Table of calculated defect formation energy and density of states near the Fermi level: oxygen interstitials

Below are 9 oxygen interstitials, each with its defect formation energy and density of states near the Fermi level as calculated with PBE+D3(BJ) in GPAW.

| crystal | crystal structure | defect | defect formation energy (eV) | DOS within 0.4 eV of the Fermi level (states/eV per atom) |
|---|---|---|---|---|
| ZrSnTe4 | P3m1 | O interstitial, cell of 25 atoms | -2.649 | 0.4 |
| ZrTe2 | CdI2 type | O interstitial, cell of 28 atoms | -1.998 | 0.3 |
| TiSe2 | CdI2 type | O interstitial, cell of 28 atoms | -0.977 | 0.3 |
| TaTe2 | C2/m | O interstitial, cell of 28 atoms | -0.893 | 0.4 |
| NbMoSe4 | P-6m2 | O interstitial, cell of 25 atoms | -0.651 | 0.3 |
| TaW3Se4S4 | P3m1 | O interstitial, cell of 37 atoms | -0.603 | 0.2 |
| NbW2MoSe8 | Pmm2 | O interstitial, cell of 25 atoms | -0.325 | 0.1 |
| TaMo3S8 | Pmm2 | O interstitial, cell of 25 atoms | 0.121 | 0.2 |
| SnO | P4/nmm | O interstitial, +0.5% biaxial strain in the (001) plane, cell of 33 atoms | 1.047 | 0.0 |

The table shows a tendency for the density of states near the Fermi level to decrease as the defect formation energy increases. The tendency does not hold between the O interstitial in TaTe2 and the O interstitial in ZrTe2: the defect formation energy is -0.893 eV for the O interstitial in TaTe2 and -1.998 eV for the O interstitial in ZrTe2, but the density of states near the Fermi level is 0.4 states/eV per atom for the O interstitial in TaTe2 and 0.3 states/eV per atom for the O interstitial in ZrTe2, so the O interstitial in TaTe2 has the higher density of states near the Fermi level. Among the 3 crystals that contain tellurium, the mean defect formation energy is -1.847 eV, against -0.231 eV for all other entries.